### Crystals that contain zinc: volume per atom and minimum direct gap

Listed here are 9 crystals that contain zinc together with their volume per atom and minimum direct gap, each value having been calculated at the LDA level in VASP.

```
crystal    structure  volume per atom (Å³)  minimum direct gap (eV)
Zn5CdO6           Cm                 12.06                     0.33
ZnCd2Te2S       Imm2                 27.78                     0.52
ZnCdSe2          R3m                 24.43                     0.60
Mg6ZnCdS8       Cmmm                 17.03                     0.84
MgZn5O6         P3m1                 11.45                     1.04
ZnHgF4          Cmmm                 13.49                     1.14
MgZn3O4         P3m1                 11.45                     1.21
ZnAlInO4         R3m                 10.93                     1.93
MgZnO2          Cmmm                 11.97                     2.07
```

As a rule, those crystals whose volume per atom is larger have a minimum direct gap that is smaller. An exception is ZnCdSe2 compared with Zn5CdO6. Its volume per atom is larger: 24.43 Å³ versus 12.06 Å³. Its minimum direct gap is larger: 0.60 eV versus 0.33 eV. With volumes per atom of 12.06 Å³ and 11.97 Å³, Zn5CdO6 and MgZnO2 are almost alike in this respect, whereas their minimum direct gaps, 0.33 eV and 2.07 eV, are clearly apart. Averaged over the 4 crystals that contain cadmium, the minimum direct gap is 0.57 eV. For the remaining crystals the average is 1.48 eV. Among the crystals in the table, MgZnO2 has the largest minimum direct gap, at 2.07 eV, while Zn5CdO6 has the smallest, at 0.33 eV.

Such calculations leave open whether every crystal listed can be made. Some exist only on paper.